We have now calculated the shear modulus, transverse speed of sound, effective electron mass and formation energy for 7 crystals of space group P4mm, using PBEsol in VASP, and the results are collected in the table.

| crystal | shear modulus (GPa) | transverse speed of sound (km/s) | electron mass (mₑ) | formation energy (eV/atom) |
|---|---|---|---|---|
| CsKIBr | 4.8 | 1.192 | 0.361 | −1.739 |
| BaSrCu2S2F2 | 35.0 | 2.532 | 0.515 | −2.117 |
| Sr2Cu2SeSF2 | 35.1 | 2.522 | 0.284 | −2.094 |
| Na2Mg2CS | 24.0 | 3.349 | 0.171 | −0.222 |
| K2Ag2TeSe | 13.4 | 1.628 | 0.116 | −0.611 |
| CsRbICl | 4.7 | 1.184 | 0.378 | −1.795 |
| CsSrBrCl2 | 8.3 | 1.595 | 0.396 | −2.266 |

The shear modulus ranges from 4.7 GPa for CsRbICl up to 35.1 GPa for Sr2Cu2SeSF2. On the whole, the transverse speed of sound follows the shear modulus upward, although some crystals may not fit the trend. Sr2Cu2SeSF2 and Na2Mg2CS go against this. The shear modulus of Sr2Cu2SeSF2 is higher (35.1 GPa versus 24.0 GPa), but its transverse speed of sound, 2.522 km/s, is lower than the 3.349 km/s of Na2Mg2CS. For the 3 crystals that contain sulfur, the shear modulus comes to 31.4 GPa on average, against 7.8 GPa for the remaining ones. As a caveat, this kind of calculation does not show which of these crystals can be made, and some exist only on paper.